**Crystals of four elements: formation energy and mean nearest-neighbour distance**

The table below lists the formation energy and mean nearest-neighbour distance of 14 crystals of four elements, as calculated with r2SCAN in the unnamed plane-wave code.

| crystal | formation energy (eV/atom) | mean nearest-neighbour distance (Å) |
|---|---|---|
| CdHg2Te2Se (P3m1) | -0.35 | 2.7602 |
| TiSi2SnO8 (P3m1) | -2.62 | 1.6627 |
| ZrTiSi3Ge (C2) | -0.47 | 2.6150 |
| HfNbMo2N4 (P4/mmm) | -0.83 | 2.1751 |
| CaLa2MnO6 (R-3) | -3.18 | 2.0368 |
| ZrHfSn2O8 (Pmm2) | -2.57 | 1.9758 |
| Ca2CdSe2F2 (P-4m2) | -2.66 | 2.4779 |
| Ti2NbMoN4 (Cmmm) | -1.29 | 2.1460 |
| SrCaZr2O6 (P4/mmm) | -3.47 | 2.2298 |
| LaNbInC (P6_3mc) | -0.38 | 2.5254 |
| Hf3Si4GeO16 (P1) | -3.00 | 1.6921 |
| Sc3Al3Ga2Ru (P-62m) | -0.74 | 2.6575 |
| TaNbTeSe7 (P1) | -0.54 | 2.6180 |
| Al4CoNi2Ir (Pmmm) | -0.72 | 2.4822 |

- The extremes of the mean nearest-neighbour distance in this set are CdHg2Te2Se, at 2.7602 Å, and TiSi2SnO8, at 1.6627 Å, the former being the largest and the latter the smallest.
- As a rule, those crystals whose formation energy is higher also have a mean nearest-neighbour distance that is larger.
- An exception is TiSi2SnO8 compared with SrCaZr2O6. Its formation energy is higher: -2.62 eV/atom versus -3.47 eV/atom. Its mean nearest-neighbour distance is smaller: 1.6627 Å versus 2.2298 Å.
- TiSi2SnO8 and Ca2CdSe2F2 have nearly the same formation energy, -2.62 eV/atom and -2.66 eV/atom, yet their mean nearest-neighbour distances differ clearly, at 1.6627 Å and 2.4779 Å.